Electron affinity, surface energy, ionisation energy and minimum direct gap for a set of films with (010) faces

The table lists the electron affinity, surface energy, ionisation energy and minimum direct gap of 13 films with (010) faces, calculated with r2SCAN in GPAW.

```
crystal	crystal structure	film	electron affinity (eV)	surface energy (J/m²)	ionisation energy (eV)	minimum direct gap (eV)
SnSiO4(010)	Cmmm	16.1 Å	5.199	1.44	7.418	2.303
PbF2(010)	Pnma	3.9 Å	1.867	0.23	7.111	5.244
Y2Si2O7(010)	P2_1/c	5.4 Å	2.086	1.23	6.388	4.318
BiSI(010)	Pnma	8.4 Å	3.887	0.25	6.309	2.458
Al4AsP3(010)	Cm	3.9 Å	3.625	0.78	6.207	2.643
Cd3SeS2(010)	Imm2	12.6 Å	4.380	0.46	6.034	1.654
Ta2O5(010)	Cmmm	19.7 Å	4.476	0.82	5.880	2.396
ZnCdSe2(010)	Pmc2_1	21.6 Å	4.258	0.36	5.833	1.575
AlGa2As3(010)	Imm2	18.1 Å	4.155	0.71	5.372	1.667
GaIn2SbAs2(010)	Cm	8.6 Å	3.778	0.50	4.997	1.218
CuAgS(010)	Cmcm	13.4 Å	4.396	0.45	4.919	0.921
PbTe(010)	NiAs type	11.6 Å	4.207	0.31	4.833	0.626
InI(010)	Cmcm	12.4 Å	3.015	0.10	4.828	2.034
```

Ionisation energy and minimum direct gap are positively correlated in this set: crystals whose ionisation energy is higher mostly have a larger minimum direct gap. SnSiO4(010) and Al4AsP3(010) run counter to this tendency. With 7.418 eV, SnSiO4(010) has a higher ionisation energy than Al4AsP3(010) with 6.207 eV, but a smaller minimum direct gap: 2.303 eV compared with 2.643 eV.

The largest minimum direct gap in the table belongs to PbF2(010) (5.244 eV), the smallest minimum direct gap to PbTe(010) (0.626 eV). A similar ionisation energy does not imply a similar minimum direct gap: Y2Si2O7(010) and BiSI(010) agree closely in ionisation energy (6.388 eV and 6.309 eV), yet their minimum direct gaps are 4.318 eV and 2.458 eV.